This table holds calculated density, formation energy and volume per atom for 9 crystals that contain carbon. The method was PBEsol, and the program was GPAW. Mean atomic mass is a property of the formula, not an output of the calculations.

```json
[
  {"crystal": "ZrC12 (Fm-3m)", "density (g/cm³)": 4.3, "formation energy (eV/atom)": 2.0888, "volume per atom (Å³)": 6.9, "mean atomic mass (u)": 18.10},
  {"crystal": "MgScGaC2 (P-4m2)", "density (g/cm³)": 3.8, "formation energy (eV/atom)": 0.5269, "volume per atom (Å³)": 14.4, "mean atomic mass (u)": 32.60},
  {"crystal": "Si5Ge4Sn3C4 (Pm)", "density (g/cm³)": 5.2, "formation energy (eV/atom)": 0.3629, "volume per atom (Å³)": 16.7, "mean atomic mass (u)": 52.19},
  {"crystal": "Nb6PC5 (P-31m)", "density (g/cm³)": 7.6, "formation energy (eV/atom)": -0.4870, "volume per atom (Å³)": 11.7, "mean atomic mass (u)": 54.04},
  {"crystal": "Nb4BP2C (P-3m1)", "density (g/cm³)": 7.0, "formation energy (eV/atom)": -0.9217, "volume per atom (Å³)": 13.5, "mean atomic mass (u)": 57.05},
  {"crystal": "NbSbCS (Imm2)", "density (g/cm³)": 6.5, "formation energy (eV/atom)": -0.0620, "volume per atom (Å³)": 16.6, "mean atomic mass (u)": 64.68},
  {"crystal": "SnC (zinc blende)", "density (g/cm³)": 6.8, "formation energy (eV/atom)": 0.7422, "volume per atom (Å³)": 15.9, "mean atomic mass (u)": 65.36},
  {"crystal": "Zr2TaC3 (P-6m2)", "density (g/cm³)": 7.8, "formation energy (eV/atom)": -0.5760, "volume per atom (Å³)": 14.2, "mean atomic mass (u)": 66.57},
  {"crystal": "HfTaAlC (P-3m1)", "density (g/cm³)": 10.9, "formation energy (eV/atom)": -0.6398, "volume per atom (Å³)": 15.2, "mean atomic mass (u)": 99.61}
]
```

The density spans from 3.8 g/cm³ for MgScGaC2 to 10.9 g/cm³ for HfTaAlC. In most cases, where the density is higher, the mean atomic mass is higher. The trend fails for Nb6PC5 against NbSbCS. Density: 7.6 g/cm³ and 6.5 g/cm³. Mean atomic mass: 54.04 u and 64.68 u. The mean atomic mass of Nb6PC5 is lower despite the higher density. NbSbCS is less dense than Nb6PC5, although its atoms are heavier. The reason is volume. The volume per atom of NbSbCS is 16.6 Å³. For Nb6PC5 it is 11.7 Å³. Density is mass over volume per atom.